The table below covers 12 point defects in crystals that contain selenium. For each one it gives the substitution energy and distance to the site's neighbours as I computed them with PBE+D3(BJ) in the unnamed plane-wave code.

| crystal | crystal structure | defect | substitution energy (eV) | mean distance to neighbours (Å) |
|---|---|---|---|---|
| Sn4Te3Se2S3 | Pm | Br-doped, cell of 24 atoms | -0.567 | 2.94 |
| Ti3Te2Se4 | P-3m1 | Sb-doped, cell of 36 atoms | 0.875 | 2.81 |
| ZrTiSe2S2 | P3m1 | Br-doped, cell of 36 atoms | -0.008 | 2.79 |
| Pt5Se8S2 | P-3m1 | Bi-doped, cell of 60 atoms | 0.527 | 2.73 |
| Al4Se3S | P3m1 | Cd-doped, cell of 32 atoms | 1.444 | 2.61 |
| Pt4TeSe6S | P3m1 | Cl-doped, cell of 48 atoms | 0.440 | 2.59 |
| NbW2Se2S4 | Cm | Br-doped, cell of 27 atoms | 0.566 | 2.57 |
| ZrSeS | C2/m | P-doped, cell of 36 atoms | 2.478 | 2.55 |
| Ge2Se3S | P3m1 | Sb-doped, cell of 24 atoms | 0.169 | 2.54 |
| Mo4Se3S5 | P3m1 | P-doped, cell of 36 atoms | 1.544 | 2.42 |
| Mo3TeSeS4 | Cm | P-doped, cell of 45 atoms | 1.541 | 2.41 |
| WMoSe2S2 | P3m1 | Fe-doped, cell of 24 atoms | 2.264 | 2.40 |

As a rough trend, the entries with a larger distance to the site's neighbours have a lower substitution energy. One case that doesn't fit is Sb-doped Ti3Te2Se4 compared with Sb-doped Ge2Se3S. The distance to the site's neighbours of Sb-doped Ti3Te2Se4 is 2.81 Å and that of Sb-doped Ge2Se3S is 2.54 Å, but the substitution energy of Sb-doped Ti3Te2Se4 (0.875 eV) is higher than the 0.169 eV of Sb-doped Ge2Se3S. I find almost equal distance to the site's neighbours values for P-doped ZrSeS and Sb-doped Ge2Se3S, 2.55 Å and 2.54 Å, but a clear gap in the substitution energy, 2.478 eV against 0.169 eV. I get the largest distance to the site's neighbours for Br-doped Sn4Te3Se2S3, 2.94 Å, and the smallest distance to the site's neighbours for Fe-doped WMoSe2S2, 2.40 Å.

The defect energies are for neutral defects, with atoms exchanged with the pure elements.